Using the unnamed code with PBEsol, we calculated the density, formation energy and mean nearest-neighbour distance of 7 crystals that contain carbon, and the results are collected in the table. Mean atomic mass is not a calculated result but follows from the chemical formula.

<table>
<tr><th>crystal</th><th>density (g/cm³)</th><th>mean atomic mass (u)</th><th>formation energy (eV/atom)</th><th>mean nearest-neighbour distance (Å)</th></tr>
<tr><td>WC (P3m1)</td><td>13.060</td><td>98</td><td>0.525</td><td>1.99</td></tr>
<tr><td>Zr2Al4C5 (R-3m)</td><td>4.449</td><td>32</td><td>-0.409</td><td>2.09</td></tr>
<tr><td>V2GeC (P6_3/mmc)</td><td>6.716</td><td>47</td><td>-0.586</td><td>2.16</td></tr>
<tr><td>MgCN2 (P6_3/mmc)</td><td>2.461</td><td>16</td><td>-0.661</td><td>1.47</td></tr>
<tr><td>Ti5Al2C3 (R-3m)</td><td>4.237</td><td>33</td><td>-0.814</td><td>2.24</td></tr>
<tr><td>GeC3O8 (C2)</td><td>3.698</td><td>20</td><td>-1.132</td><td>1.40</td></tr>
<tr><td>Li4ZrCO6 (C2)</td><td>2.906</td><td>19</td><td>-2.228</td><td>1.69</td></tr>
</table>

WC has the highest density in the table, at 13.060 g/cm³, and MgCN2 the lowest, at 2.461 g/cm³. Across the table, mean atomic mass mostly increases along with density, so a higher density tends to mean a higher mean atomic mass.

For Zr2Al4C5 (density 4.449 g/cm³, mean atomic mass 32 u) and Ti5Al2C3 (density 4.237 g/cm³, mean atomic mass 33 u), the tendency fails: the higher density belongs to Zr2Al4C5, yet its mean atomic mass is lower. For Ti5Al2C3, the heavier atoms do not make it the denser crystal. Each atom occupies 12.91 Å³, compared with 11.89 Å³ for Zr2Al4C5, and density is mean atomic mass divided by volume per atom. That settles which of the two is less dense.